We calculated maximum gap near the Fermi level, distance to the site's neighbours and change in volume per atom for 7 point defects in crystals that contain carbon. The method was GFN1-xTB and the program was tblite 0.8.0. The results are collected in the table below.

\begin{tabular}{lrrrrr}
\hline
crystal & crystal structure & defect & max. gap near the Fermi level (eV) & mean distance to neighbours (Å) & change in volume (\%) \\
\hline
GeC & zinc blende & 12.5\% P & 0.94 & 2.320 & 9.986 \\
Si7SnC8 & Cm & P-doped, cell of 32 atoms & 1.20 & 2.258 & 3.385 \\
Si5SnC6 & P3m1 & Ga-doped, cell of 36 atoms & 1.77 & 2.068 & 0.987 \\
Si4SnC5 & P3m1 & Sc-doped, cell of 40 atoms & 1.10 & 2.051 & -1.534 \\
SiC7 & P-43m & Ge-doped, cell of 32 atoms & 3.25 & 1.986 & 5.717 \\
SiC & Imm2 & 25\% N, −3\% biaxial strain in the (110) plane & 1.35 & 1.884 & 0.059 \\
C & diamond & O-doped, cell of 54 atoms & 2.46 & 1.751 & 1.798 \\
\hline
\end{tabular}

Sorting the rows by maximum gap near the Fermi level reveals a pattern. Crystals whose maximum gap near the Fermi level is larger tend to have a distance to the site's neighbours that is smaller, though not in every case. P-doped Si7SnC8 and Sc-doped Si4SnC5 go against this tendency. P-doped Si7SnC8 has the larger maximum gap near the Fermi level of the two (1.20 eV and 1.10 eV), but its distance to the site's neighbours of 2.258 Å is larger than that of Sc-doped Si4SnC5, which is 2.051 Å. For the maximum gap near the Fermi level, the two ends of the range are Ge-doped SiC7 and GeC with 12.5% P. Ge-doped SiC7 sits at the top with 3.25 eV, and GeC with 12.5% P sits at the bottom with 0.94 eV.